Calculations with VASP 6.6.1 at the PBE+D3(BJ) level supply the Fermi velocity and Young's modulus of the 9 elemental crystals assembled in the table.

```
crystal  structure  mean Fermi velocity (×10⁵ m/s)  Young's modulus (GPa)
Cu             fcc                           11.04                 165.18
As           Pm-3m                           15.98                 108.21
Al             fcc                           14.26                  93.76
Sb             hcp                           11.30                  57.11
S            Pm-3m                           14.89                  54.42
Se            Pbam                           10.13                  48.77
Ba             fcc                            2.63                  11.00
K              fcc                            8.14                   3.85
Cs             fcc                            5.40                   2.04
```

On the whole, the Fermi velocity and the Young's modulus rise together: where the Fermi velocity is higher, the Young's modulus is usually higher too. One pair that goes against it is S and Cu. Although S has the higher Fermi velocity, 14.89 ×10⁵ m/s compared with 11.04 ×10⁵ m/s, its Young's modulus of 54.42 GPa is lower than the 165.18 GPa of Cu. At one end of the range of Young's moduli stands Cu with 165.18 GPa, at the other Cs with 2.04 GPa.